Summary of mean nearest-neighbour distance, density, formation energy and minimum direct gap for crystals that contain nitrogen

Calculations with r2SCAN+D3(BJ), carried out in the unnamed code, provide the mean nearest-neighbour distance, density, formation energy and minimum direct gap of the 11 crystals that contain nitrogen listed below.

| crystal | mean nearest-neighbour distance (Å) | density (g/cm³) | formation energy (eV/atom) | minimum direct gap (eV) |
|---|---|---|---|---|
| H5C5SN3 (P-1) | 1.1820 | 1.6 | -0.03 | 2.1 |
| AlB2N3 (R32) | 1.5227 | 2.4 | -0.90 | 1.8 |
| Mg3N2 (R-3c) | 2.0774 | 2.9 | -0.93 | 1.9 |
| HC4IN (P-1) | 1.3728 | 3.0 | 0.18 | 1.5 |
| GaB2N3 (R32) | 1.5323 | 3.4 | -0.58 | 1.1 |
| Ca2PN3 (Cmce) | 1.8950 | 3.4 | -1.41 | 3.2 |
| Zr2TiSnN4Cl4 (Fmm2) | 2.1985 | 4.0 | -1.57 | 1.7 |
| ScAl2InN4 (P3m1) | 1.9580 | 4.5 | -1.25 | 2.0 |
| MgZn2N2 (P-3m1) | 2.0738 | 5.7 | -0.37 | 0.8 |
| Sc4In3N7 (C2/m) | 2.2382 | 6.3 | -1.28 | 1.3 |
| YIn4N5 (C2/m) | 2.2954 | 8.0 | -0.42 | 1.0 |

The mean nearest-neighbour distance ranges from 1.1820 Å for H5C5SN3 to 2.2954 Å for YIn4N5. A tendency is apparent: where the mean nearest-neighbour distance is larger, the density is usually higher as well. This does not hold for Mg3N2 and GaB2N3. The mean nearest-neighbour distance is 2.0774 Å for Mg3N2 and 1.5323 Å for GaB2N3, whereas the density is 2.9 g/cm³ for Mg3N2 and 3.4 g/cm³ for GaB2N3, so that the density of Mg3N2 is lower. Another case of this kind is found in Zr2TiSnN4Cl4 and MgZn2N2. The mean nearest-neighbour distance of Zr2TiSnN4Cl4, 2.1985 Å, is larger than that of MgZn2N2, 2.0738 Å. Nevertheless, the density of Zr2TiSnN4Cl4 (4.0 g/cm³) is lower than that of MgZn2N2 (5.7 g/cm³).